**Maximum atomic spin moment and maximum gap near the Fermi level in point defects in crystals that contain oxygen**

For 11 point defects in crystals that contain oxygen, the table gives the maximum atomic spin moment and maximum gap near the Fermi level as calculated with LDA in CP2K. The structures come from an earlier relaxation with HSE06.

| crystal | crystal structure | defect | max. spin moment of an atom (μB) | max. gap near the Fermi level (eV) |
|---|---|---|---|---|
| CaAl2O4 | P2_1/m | Sn-doped, cell of 28 atoms | 0.6 | 2.9 |
| Al2O3 | C2/m | P-doped, cell of 60 atoms | 0.7 | 2.7 |
| GeO2 | P3_121 | Bi-doped, cell of 27 atoms | 0.2 | 2.0 |
| Y2O3 | C2/m | Ge-doped, cell of 45 atoms | 1.3 | 1.8 |
| ZrO2 | Pca2_1 | Sb-doped, cell of 48 atoms | 0.4 | 1.7 |
| KZn2BBr2O3 | R32 | As-doped, cell of 36 atoms | 0.7 | 1.7 |
| Ti3PbO7 | P2_1/m | Ag-doped, cell of 44 atoms | 0.4 | 1.5 |
| SnO2 | Pbcn | 12.5% Mn | 2.9 | 1.2 |
| InAgSe2O8 | C2/m | F-doped, cell of 48 atoms | 0.4 | 1.1 |
| CdSnO3 | R3c | F interstitial, cell of 41 atoms | 0.5 | 0.3 |
| ZnGeO3 | Pnma | P-doped, cell of 40 atoms | 0.6 | 0.2 |

The maximum atomic spin moment ranges from 0.2 μB for Bi-doped GeO2 to 2.9 μB for SnO2 with 12.5% Mn. Here the maximum gap near the Fermi level gives no clear guide to the maximum atomic spin moment.